### Crystals that contain molybdenum, calculated Fermi velocity, mean nearest-neighbour distance and density

Calculations with r2SCAN+rVV10 in VASP 6.6.1 gave the Fermi velocity, mean nearest-neighbour distance and density of 8 crystals that contain molybdenum, which are listed here.

| crystal | structure | mean Fermi velocity (×10⁵ m/s) | mean nearest-neighbour distance (Å) | density (g/cm³) |
|---|---|---|---|---|
| MoS2 | CdI2 type | 3.93 | 2.418 | 4.95 |
| NiMo | P4/mmm | 3.97 | 2.619 | 9.97 |
| TaVMo | P3m1 | 4.07 | 2.669 | 11.62 |
| NiMo | WC type | 4.61 | 2.630 | 9.79 |
| TaNbMo | P3m1 | 5.13 | 2.761 | 11.99 |
| MoC | WC type | 5.82 | 2.192 | 8.69 |
| RuMo | P4/mmm | 6.27 | 2.730 | 11.25 |
| MoP | WC type | 6.47 | 2.450 | 7.34 |

The highest Fermi velocity in the table belongs to MoP, at 6.47 ×10⁵ m/s. The lowest Fermi velocity belongs to MoS2, at 3.93 ×10⁵ m/s. No consistent relation between the mean nearest-neighbour distance and the Fermi velocity is apparent here.